Density and c/a ratio of crystals of two elements

For 9 crystals of two elements, the table gives the density and c/a ratio. These are calculated values, obtained with PBEsol in the unnamed code. Note the difference in origin: the mean atomic mass follows from the formula, while the other values were calculated.

```json
[
  {"crystal": "SiO2", "structure": "R32", "density (g/cm³)": 2.1, "c/a": 0.983, "mean atomic mass (u)": 20},
  {"crystal": "CrCl2", "structure": "rutile", "density (g/cm³)": 3.2, "c/a": 0.587, "mean atomic mass (u)": 41},
  {"crystal": "BaH2", "structure": "P-3m1", "density (g/cm³)": 5.5, "c/a": 0.838, "mean atomic mass (u)": 46},
  {"crystal": "ZnO", "structure": "wurtzite", "density (g/cm³)": 5.7, "c/a": 1.615, "mean atomic mass (u)": 41},
  {"crystal": "SnO", "structure": "P4/nmm", "density (g/cm³)": 6.9, "c/a": 1.209, "mean atomic mass (u)": 67},
  {"crystal": "Nb5Si3", "structure": "I4/mcm", "density (g/cm³)": 7.2, "c/a": 1.803, "mean atomic mass (u)": 69},
  {"crystal": "GaN", "structure": "NiAs type", "density (g/cm³)": 7.2, "c/a": 1.698, "mean atomic mass (u)": 42},
  {"crystal": "Co2Si", "structure": "P4/nmm", "density (g/cm³)": 7.3, "c/a": 1.672, "mean atomic mass (u)": 49},
  {"crystal": "WN", "structure": "P-6m2", "density (g/cm³)": 16.3, "c/a": 1.011, "mean atomic mass (u)": 99}
]
```

Of all the crystals in the table, WN has the highest density, 16.3 g/cm³, and SiO2 the lowest, 2.1 g/cm³. If we compare two crystals, the one with the higher density will in most cases also have the higher mean atomic mass. One exception: GaN has a higher density than SnO (7.2 g/cm³ against 6.9 g/cm³), while its mean atomic mass is lower (42 u against 67 u). The heavier atoms of SnO would raise its density, yet SnO is still less dense than GaN. This follows entirely from the larger volume per atom of SnO: 16.2 Å³, against 9.6 Å³ for GaN.